**Table of heat capacity at 300 K, elastic constant C11 and minimum optical phonon frequency for crystals that contain germanium**

The table lists the heat capacity at 300 K, elastic constant C11 and minimum optical phonon frequency of 9 crystals that contain germanium, calculated with PET-OMAD-S in UPET.

| crystal | structure | isobaric heat capacity at 300 K (J/(K·mol of atoms)) | C11 (GPa) | min. optical phonon at Γ (cm⁻¹) |
|---|---|---|---|---|
| HfGeS | P4/nmm | 23.4 | 214.7 | 90 |
| Hf3Ge | Pm-3n | 24.6 | 218.8 | 68 |
| HfGeTe | P4/nmm | 24.4 | 154.1 | 79 |
| SiGe2Pb | P-4m2 | 23.3 | 90.3 | 50 |
| HfGeO4 | I4_1/a | 18.3 | 419.1 | 138 |
| Mo3Ge | Pm-3n | 23.3 | 451.5 | 136 |
| LiCo2Ge | Heusler | 21.5 | 259.2 | 232 |
| MgGeS3 | R-3 | 22.6 | 131.8 | 102 |
| ZnCu2GeTe4 | I-42m | 24.2 | 72.7 | 51 |

- On the whole, the heat capacity at 300 K is lower where the minimum optical phonon frequency is higher.
- HfGeTe and SiGe2Pb go against this: HfGeTe has the higher minimum optical phonon frequency (79 cm⁻¹ against 50 cm⁻¹), yet its heat capacity at 300 K is higher (24.4 J/(K·mol of atoms) against 23.3 J/(K·mol of atoms)).
- A similar minimum optical phonon frequency need not mean a similar heat capacity at 300 K: HfGeO4 and Mo3Ge have minimum optical phonon frequencies of 138 cm⁻¹ and 136 cm⁻¹ but heat capacities at 300 K of 18.3 J/(K·mol of atoms) and 23.3 J/(K·mol of atoms).